The values in the following table, the distance to the site's neighbours and substitution energy of 10 point defects in crystals that contain tantalum, were obtained from SevenNet-l3i5 calculations in SevenNet.

```
crystal   crystal structure                      defect  mean distance to neighbours (Å)  substitution energy (eV)
Ta                      bcc  Gd-doped, cell of 32 atoms                            2.979                      1.97
ZrTa4C5                C2/m  Ti-doped, cell of 30 atoms                            2.237                     -0.77
ScTaN2             P6_3/mmc  Sb-doped, cell of 32 atoms                            2.322                      7.20
Ta2NbGe6               C222  Ti-doped, cell of 36 atoms                            2.828                     -0.69
Ta2Cd2O7              Fd-3m  Li-doped, cell of 44 atoms                            2.119                     -0.08
TaCo2           cubic Laves  Fe-doped, cell of 24 atoms                            2.371                      0.02
TaNb2C3                P2/m   W-doped, cell of 24 atoms                            2.219                      1.59
TaC               rock salt   O-doped, cell of 32 atoms                            2.343                     -1.09
HfTaAlC               P-3m1  In-doped, cell of 32 atoms                            3.108                      0.24
TaRuSb         half-Heusler  Mo-doped, cell of 24 atoms                            2.711                      1.37
```

Sorting the crystals by distance to the site's neighbours leaves their substitution energy without any recognisable pattern. The comparison of Sb-doped ScTaN2 with O-doped TaC shows that a similar distance to the site's neighbours (2.322 Å and 2.343 Å) does not imply a similar substitution energy (7.20 eV and -1.09 eV). The defect energies are for neutral defects, with atoms exchanged with the pure elements.